## Table of band gap and mean nearest-neighbour distance for crystals of space group Immm that contain oxygen

Below are the band gap and mean nearest-neighbour distance of 10 crystals of space group Immm that contain oxygen. They were calculated, not measured. The method was PBEsol, and the program was Quantum ESPRESSO.

\begin{tabular}{lrr}
\hline
crystal & band gap (eV) & mean nearest-neighbour distance (Å) \\
\hline
Zr3TiO8 & 2.585 & 2.01 \\
SiGe3O8 & 2.280 & 1.83 \\
K2Sr3La2O7 & 2.132 & 2.40 \\
SiSn3O8 & 1.407 & 1.90 \\
Sr2PdO3 & 0.164 & 2.16 \\
IrW3O8 & 0.000 & 1.97 \\
Ti2NbWO8 & 0.000 & 1.97 \\
TiNbV2O8 & 0.000 & 1.94 \\
Ir3WO8 & 0.000 & 1.96 \\
SiPb3O8 & 0.000 & 1.94 \\
\hline
\end{tabular}

A crystal's mean nearest-neighbour distance gives no clear hint of its band gap in this set. The band gap decreases at every step of the series SiGe3O8 2.280 eV, SiSn3O8 1.407 eV, SiPb3O8 0.000 eV. Only one element is replaced, each time by the next one down its group. The 3 crystals that contain tungsten have a mean band gap of 0.000 eV. The others have a mean of 1.224 eV.

The band gaps here come from PBEsol. They are usually smaller than measured band gaps.